Here we list net spin moment per atom and volume per atom for 13 crystals of space group Pnma. The calculations used PBEsol and were run in VASP 6.6.1.

| crystal | net moment per atom (μB) | volume per atom (Å³) |
|---|---|---|
| CePtSn | 0.1 | 22.1 |
| CuSO4 | 0.2 | 11.3 |
| VCdO3 | 0.2 | 10.5 |
| LiNiPO4 | 0.3 | 9.7 |
| VPtSi | 0.3 | 13.8 |
| MnCoB | 0.4 | 8.6 |
| LaCrO3 | 0.6 | 11.6 |
| LaMnO3 | 0.8 | 11.7 |
| FePO4 | 0.8 | 11.0 |
| TiFeO3 | 0.8 | 9.8 |
| MnB | 0.9 | 8.1 |
| MnCoSi | 1.1 | 11.4 |
| MnIrSi | 1.1 | 13.5 |

- Among these crystals, the volume per atom of CePtSn is largest, at 22.1 Å³. The volume per atom of MnB is smallest, at 8.1 Å³.
- Knowing the volume per atom of a crystal here does not help predict its net spin moment per atom.
- Compare LiNiPO4 (volume per atom 9.7 Å³, net spin moment per atom 0.3 μB) with TiFeO3 (volume per atom 9.8 Å³, net spin moment per atom 0.8 μB). The volume per atom is close, the net spin moment per atom is clearly different.